### The mean nearest-neighbour distance, density and density of states near the Fermi level of crystals of three elements

The table lists the mean nearest-neighbour distance, density and density of states near the Fermi level of 10 crystals of three elements, all calculated with SCAN in VASP 6.6.1.

```
crystal   structure  mean nearest-neighbour distance (Å)  density (g/cm³)  DOS within 0.2 eV of the Fermi level (states/eV per atom)
GaInBi2        P3m1                                2.794              7.2                                                       0.10
Th2BiN2      I4/mmm                                2.609             10.1                                                       0.16
Hf3CN2        P-3m1                                2.246             13.6                                                       0.24
Li2AgSb     Heusler                                2.809              5.9                                                       0.28
Ti2AlC          R3m                                2.295              4.0                                                       0.33
ZrCo2Si2     I4/mmm                                2.347              6.7                                                       0.42
RbNi2As2     I4/mmm                                2.550              5.5                                                       0.49
FeCoB          Fmmm                                2.122              8.0                                                       0.52
VMoC2          R-3m                                2.106              7.4                                                       0.55
TiTaN2         Imm2                                2.179             10.5                                                       0.65
```

VMoC2 has the smallest mean nearest-neighbour distance of the set and Li2AgSb the largest, with 2.106 Å and 2.809 Å. As a rule, the crystals with the larger mean nearest-neighbour distance show the lower density of states near the Fermi level.

One exception involves RbNi2As2 and Hf3CN2. Although RbNi2As2 has the larger mean nearest-neighbour distance, with 2.550 Å against 2.246 Å, its density of states near the Fermi level of 0.49 states/eV per atom is higher than that of Hf3CN2, 0.24 states/eV per atom. A further exception involves Li2AgSb and Th2BiN2. The mean nearest-neighbour distance of Li2AgSb is larger than that of Th2BiN2 (2.809 Å versus 2.609 Å), but the density of states near the Fermi level of Li2AgSb, at 0.28 states/eV per atom, is higher than the 0.16 states/eV per atom of Th2BiN2.